Films that contain lead: ionisation energy, minimum direct gap and electron affinity

For 10 films that contain lead, the ionisation energy, minimum direct gap and electron affinity were calculated with HSE06, using VASP, and the results are collected in the following table. The calculations use structures that had previously been relaxed with r2SCAN.

| crystal | crystal structure | film | ionisation energy (eV) | minimum direct gap (eV) | electron affinity (eV) |
|---|---|---|---|---|---|
| PbO2(010) | Pbcn | 5.9 Å | 8.5 | 1.54 | 7.0 |
| PbHBrO(100) | Pnma | 3.6 Å | 6.6 | 3.84 | 3.0 |
| CdPb4Te4S(11-20) | R3m | 4.4 Å | 5.3 | 1.94 | 3.4 |
| SnPb2Se3(100) | I4/mmm | 4.3 Å | 5.1 | 1.99 | 3.2 |
| PbSe(110) | rock salt | 8.8 Å | 5.0 | 1.79 | 3.3 |
| PbTe(010) | NiAs type | 11.6 Å | 5.0 | 0.79 | 4.2 |
| CdPb4Te5(110) | I4/m | 14.2 Å | 4.9 | 1.41 | 3.6 |
| Pb4Te2SeS(010) | C2/m | 11.0 Å | 4.8 | 0.82 | 4.1 |
| SnPbTeSe(100) | P4/nmm | 8.8 Å | 4.7 | 1.17 | 3.7 |
| SnPbTeS(100) | Pmmn | 8.7 Å | 4.5 | 1.01 | 3.5 |

As the minimum direct gap increases, the ionisation energy mostly increases too. Not every pair follows this pattern. For SnPb2Se3(100) the minimum direct gap is 1.99 eV and for PbO2(010) it is 1.54 eV, so SnPb2Se3(100) has the larger minimum direct gap, yet the ionisation energy of SnPb2Se3(100), 5.1 eV, is lower than the 8.5 eV of PbO2(010). Averaged over the 6 crystals that contain tellurium, the ionisation energy is 4.9 eV. For the remaining crystals the mean is 6.3 eV.